Listed here are 17 films that contain indium with their surface energy and mean nearest-neighbour distance, each obtained from a MACE-MPA-0+D3(BJ) calculation in MACE 0.3.16.

```
crystal	crystal structure	film	surface energy (J/m²)	mean nearest-neighbour distance (Å)
AlInCu2O4(10-10)	P-3m1	5.3 Å	0.882	1.8841
AlIn2Cu3O6(100)	C2/m	10.1 Å	1.505	1.9034
InCuO2(11-20)	R-3m	10.1 Å	1.115	1.9216
GaInO3(0001)	R-3	4.7 Å	1.581	2.0038
In2O3(100)	Pbcn	16.0 Å	1.410	2.1333
Sc5InN6(100)	C2/m	6.8 Å	1.871	2.2046
GaIn2P3(11-20)	P3m1	4.1 Å	0.707	2.4084
Al2GaIn2As5(010)	Cm	4.1 Å	0.690	2.4750
InP(110)	zinc blende	6.3 Å	0.778	2.5274
GaIn2As3(100)	I-4m2	4.2 Å	0.622	2.5321
GaIn2Sb2As(010)	Cm	9.0 Å	0.600	2.5897
In2SeS(100)	Pmn2_1	4.0 Å	0.277	2.6140
InAs(11-20)	wurtzite	6.5 Å	0.635	2.6309
Al2Ga2InSb5(11-20)	R3m	6.7 Å	0.635	2.6537
In5Sb2As3(100)	I-4m2	4.4 Å	0.552	2.6778
In2SbAs(11-20)	R3m	9.1 Å	0.571	2.6851
InSb(110)	zinc blende	7.0 Å	0.585	2.8118
```

Among these crystals, InSb(110) has the largest mean nearest-neighbour distance (2.8118 Å) and AlInCu2O4(10-10) the smallest (1.8841 Å). With some exceptions, the crystals whose surface energy is higher show a smaller mean nearest-neighbour distance. For Sc5InN6(100) and AlInCu2O4(10-10), things go the other way: Sc5InN6(100) leads in surface energy with 1.871 J/m² against 0.882 J/m², but its mean nearest-neighbour distance is larger, at 2.2046 Å compared with 1.8841 Å.